# Results for crystals of two elements: density of states near the Fermi level and net spin moment per atom

For this part of the work we calculated the density of states near the Fermi level and net spin moment per atom of 12 crystals of two elements, using rSCAN as implemented in VASP 6.6.1, and the results are collected in the table below. Before these calculations, the crystal structures had been relaxed with PBEsol. Unlike the other columns, the mean atomic mass was not calculated but taken from the formula of each crystal.

```
crystal,DOS within 0.2 eV of the Fermi level (states/eV per atom),net moment per atom (μB),mean atomic mass (u)
GdGa (R-3m),0.65,3.64,113
Mn3Ni5 (Im-3m),0.73,1.82,57
Co3Ru (R-3m),0.96,1.54,69
CrAs (NiAs type),0.49,1.36,63
CoPt (Pmma),0.79,1.25,127
AlFe (P2_13),0.45,1.04,41
FeAs (NiAs type),0.92,0.80,65
TiCo (P4/nmm),1.11,0.67,53
MoO2 (I4_1/amd),0.27,0.67,43
TaCo (WC type),0.94,0.64,120
CoCu5 (R-3m),0.34,0.34,63
NiCu (Pmmn),0.90,0.20,61
```

Of all the entries, GdGa shows the largest net spin moment per atom, namely 3.64 μB, and NiCu the smallest, namely 0.20 μB. The mean atomic mass and the net spin moment per atom do not appear to be connected in any clear way for these crystals.